The volume per atom and net spin moment per atom given here for 15 crystals that contain scandium are results of PBE calculations run in VASP.

| crystal | structure | volume per atom (Å³) | net moment per atom (μB) |
|---|---|---|---|
| TmSc | WC type | 28.10 | 0.255 |
| Sc8Zr3Fe4 | Fm-3m | 19.10 | 0.064 |
| Sc3Ga2Co2P4 | P-3m1 | 17.31 | 0.000 |
| Sc3NiSi3 | C2/m | 16.80 | 0.000 |
| Sc3Mn2OsSi3 | Amm2 | 15.80 | 0.502 |
| ScMnGa2Ni | P4/nmm | 15.79 | 0.000 |
| ScFeRh | Imma | 15.47 | 0.689 |
| Sc6Al16Co6Ni | Fm-3m | 15.16 | 0.000 |
| ScMn4Al4Ga4 | I4/mmm | 14.94 | 0.569 |
| ScMn2Pt5B2 | P4/mbm | 14.32 | 0.000 |
| Sc2Mn12GaGe11 | P-6m2 | 14.19 | 0.886 |
| Sc2CrFe3Si4 | Pma2 | 13.30 | 0.194 |
| ScMn8Al4 | C2 | 13.26 | 0.000 |
| La2ScTiO6 | R-3 | 13.05 | 0.100 |
| Sc2FeNiO6 | R3 | 10.74 | 0.200 |

Among these crystals, the volume per atom is largest for TmSc (28.10 Å³) and smallest for Sc2FeNiO6 (10.74 Å³). No clear trend links the volume per atom to the net spin moment per atom here. Although Sc3Mn2OsSi3 and ScMnGa2Ni are close in volume per atom (15.80 Å³ against 15.79 Å³), their net spin moments per atom are 0.502 μB and 0.000 μB. Whether all of these crystals can be made is not shown by the calculations. Some exist only on paper.